Mean nearest-neighbour distance and density of states near the Fermi level in crystals that contain yttrium

We calculated the mean nearest-neighbour distance and density of states near the Fermi level of 12 crystals that contain yttrium. The method was PBE. The program was Quantum ESPRESSO 7.5. The results are collected in the table below.

```
crystal,mean nearest-neighbour distance (Å),DOS within 0.2 eV of the Fermi level (states/eV per atom)
YCo2B2 (I4/mmm),2.1764,0.3
BaYCu2O5 (P4/mmm),2.1167,0.5
YFeO3 (cubic perovskite),2.0418,0.5
YTiO3 (P6_3/mmc),2.0574,0.5
YRu2Si2 (I4/mmm),2.5375,0.5
YSe (rock salt),2.8839,0.5
YNi2Si2 (I4/mmm),2.4567,0.6
YMgScOs (F-43m),2.9830,0.7
YPt3 (Cu3Au type),2.9152,0.7
YHfCoNi (Pmc2_1),2.6132,0.8
YZn (CsCl type),3.0942,1.1
YSc (R-3m),3.4036,1.7
```

- Which crystal has the largest mean nearest-neighbour distance? The answer is YSc, with 3.4036 Å. The smallest mean nearest-neighbour distance is found for YFeO3, with 2.0418 Å.
- The density of states near the Fermi level and the mean nearest-neighbour distance tend to move together. Where the density of states near the Fermi level is higher, the mean nearest-neighbour distance is usually larger too. A few crystals may not follow this.
- Not every crystal follows this trend. Compare YFeO3 with YCo2B2. YFeO3 has the higher density of states near the Fermi level of the two, 0.5 states/eV per atom against 0.3 states/eV per atom. Yet its mean nearest-neighbour distance is smaller, 2.0418 Å against 2.1764 Å.